Below are the elastic constant C33, minimum optical phonon frequency, bulk modulus and Debye temperature for 7 crystals of space group P-6. All values are my own calculations, done with SevenNet-0 in SevenNet 0.13.0.

```
crystal       C33 (GPa)  min. optical phonon at Γ (cm⁻¹)  bulk modulus (GPa)  elastic Debye temperature (K)
Hf3Ge3N8         254.58                               66              141.24                          305.8
HfTaVN3          538.04                               72              246.48                          334.2
Ta2Co12P7        261.42                              −52              215.67                          344.0
TiTa2Nb2MoN6     424.16                               72              256.27                          365.9
ZrTaVN3          550.93                               92              239.81                          382.8
Hf2Co12P7        276.01                              −59              219.88                          383.7
TiTaVN3          509.99                               92              262.72                          436.2
```

Of all entries, ZrTaVN3 comes out with the highest elastic constant C33 (550.93 GPa). The lowest elastic constant C33 is that of Hf3Ge3N8, at 254.58 GPa. Sorting by minimum optical phonon frequency roughly sorts by elastic constant C33 too, since higher minimum optical phonon frequencies tend to come with higher elastic constants C33.

I note Hf3Ge3N8 against Hf2Co12P7 as an exception: the minimum optical phonon frequency is 66 cm⁻¹ vs. −59 cm⁻¹, so the minimum optical phonon frequency of Hf3Ge3N8 is higher, while its elastic constant C33, 254.58 GPa, is lower than the 276.01 GPa I get for Hf2Co12P7. I split the table: the 3 crystals that contain vanadium average 532.99 GPa in elastic constant C33, the remaining ones 304.04 GPa. The elastic constant C33 shows no steady trend down the group: TiTaVN3 509.99 GPa, ZrTaVN3 550.93 GPa, HfTaVN3 538.04 GPa.

A negative entry in the phonon column marks an imaginary frequency. I take that as a sign that this form of the structure is not stable.